The table lists the minimum direct gap, electron affinity and surface energy of 9 films with (010) faces, calculated with PBE in CP2K.

```
crystal         crystal structure    film  minimum direct gap (eV)  electron affinity (eV)  surface energy (J/m²)
Al2InP3(010)                 Imm2  12.0 Å                      1.7                   4.551                    0.9
HfSnO4(010)                  Cmmm  10.3 Å                      1.0                   6.063                    1.3
Al2GaP3(010)                 Imm2  17.5 Å                      1.7                   4.468                    1.0
Nb2Se3(010)                P2_1/m   5.2 Å                      0.3                   4.421                    0.7
Sc3AlN4(010)                 C2/m   7.8 Å                      0.6                   2.862                    2.6
Ge5Te3SeS(010)                 Cm   6.2 Å                      0.8                   4.162                    0.3
AlAgSeS(010)                   Cc   4.1 Å                      3.0                   3.553                    0.3
Si2N2O(010)                Cmc2_1   5.5 Å                      3.1                   3.527                    2.0
TaVO5(010)                 P2_1/m   5.6 Å                      2.1                   5.007                    0.4
```

In this table, the surface energy and the electron affinity vary largely independently of each other. The electron affinity is largest for HfSnO4(010) (6.063 eV) and smallest for Sc3AlN4(010) (2.862 eV). For the 3 crystals that contain oxygen, the mean electron affinity is 4.866 eV. The remaining crystals average 4.003 eV.